# Computed longitudinal speed of sound and density across crystals that contain niobium

Collected here are the longitudinal speed of sound and density of 8 crystals that contain niobium, as obtained from MACE-MPA-0 calculations in MACE.

| crystal | longitudinal speed of sound (km/s) | density (g/cm³) |
|---|---|---|
| Nb3V3S8 (Pm) | 5.50 | 4.47 |
| K2NbSbO6 (Fm-3m) | 7.72 | 4.93 |
| TiNbO4 (Pnc2) | 7.08 | 4.94 |
| Ta2Nb4O15 (Cm) | 4.93 | 5.74 |
| Nb5SiC6 (P31m) | 7.18 | 6.11 |
| Ti2NbN3 (C2/m) | 8.39 | 6.40 |
| Ta3Nb3Al4 (Amm2) | 6.08 | 9.03 |
| ZrNbWN3 (I4mm) | 6.94 | 9.92 |

With 8.39 km/s, Ti2NbN3 shows the highest longitudinal speed of sound of the set, whereas Ta2Nb4O15, at 4.93 km/s, shows the lowest longitudinal speed of sound. Judging from these values, longitudinal speed of sound and density are not related in any evident manner.